# Calculated effective hole mass, band gap and effective electron mass for crystals that contain germanium

Calculated with LDA in CP2K 2026.2: effective hole mass, band gap and effective electron mass of 7 crystals that contain germanium. The crystal structures were relaxed beforehand with r2SCAN+rVV10.

| crystal | structure | hole mass (mₑ) | band gap (eV) | electron mass (mₑ) |
|---|---|---|---|---|
| GeO | Cmce | 1.01 | 1.69 | 0.4 |
| GeSn3O4 | Cm | 0.83 | 1.27 | 0.3 |
| MgCdGe2O4 | P4mm | 1.30 | 1.02 | 0.5 |
| CdGePb2O4 | I4mm | 2.11 | 0.67 | 2.1 |
| Ga2Ge2O5 | P-3m1 | 1.03 | 0.55 | 1.0 |
| Y2Ge2O5 | P-3m1 | 1.56 | 0.48 | 0.4 |
| GeBiSb3Te7 | P3m1 | 0.08 | 0.30 | 0.1 |

Here the effective electron mass varies without a clear connection to the band gap.

Measured band gaps are usually larger than those calculated with LDA.